We calculate the mean nearest-neighbour distance and Poisson's ratio of 12 crystals that contain aluminium with MACE-MPA-0+D3(BJ), using MACE, and collect the results in the table below.

```
crystal             mean nearest-neighbour distance (Å)  Poisson's ratio
Al5AgSe8 (F-43m)                                 2.4741             0.37
Na2Al2SeS3 (C2)                                  2.3956             0.37
YAlGa2N4 (Cmm2)                                  1.9584             0.34
Al2In2Sb3P (Pmm2)                                2.5628             0.33
AlInO2 (I4mm)                                    1.9970             0.33
Al3In3SbAs2P3 (Cm)                               2.4461             0.32
AlGaIn2Sb3As (Pm)                                2.6216             0.32
Al4TeSeS2 (P3m1)                                 2.4288             0.29
ScAlBi2O6 (R3)                                   2.0274             0.28
Y3AlO6 (Cm)                                      2.0189             0.27
ScAl2InN4 (Pmmm)                                 2.1552             0.26
Al5Ga3In2N10 (Pm)                                2.0838             0.26
```

In this table, mean nearest-neighbour distance and Poisson's ratio show no clear relation. AlGaIn2Sb3As shows the largest mean nearest-neighbour distance in the table, at 2.6216 Å, while YAlGa2N4 has the smallest, at 1.9584 Å.